# Band gap and maximum atomic spin moment, single layers

Below are band gap and maximum atomic spin moment of 9 single layers. All values were calculated with HSE06 in VASP 6.6.1. All structures had been relaxed with PBEsol before these calculations.

| crystal | band gap (eV) | max. spin moment of an atom (μB) |
|---|---|---|
| Cr3InCl4O4 | 3.65 | 2.919 |
| CrAlBr6 | 3.33 | 3.066 |
| NiBr2 | 3.32 | 1.568 |
| Na2ReIBr5 | 2.74 | 2.655 |
| CrSBr | 2.01 | 3.038 |
| FeTe | 0.00 | 2.879 |
| MnFeP2S6 | 0.00 | 4.396 |
| CrSe2 | 0.00 | 2.950 |
| CrAsS4 | 0.00 | 2.819 |

The largest maximum atomic spin moment belongs to MnFeP2S6 (4.396 μB), the smallest maximum atomic spin moment to NiBr2 (1.568 μB). Sorting by maximum atomic spin moment gives no clear trend in band gap.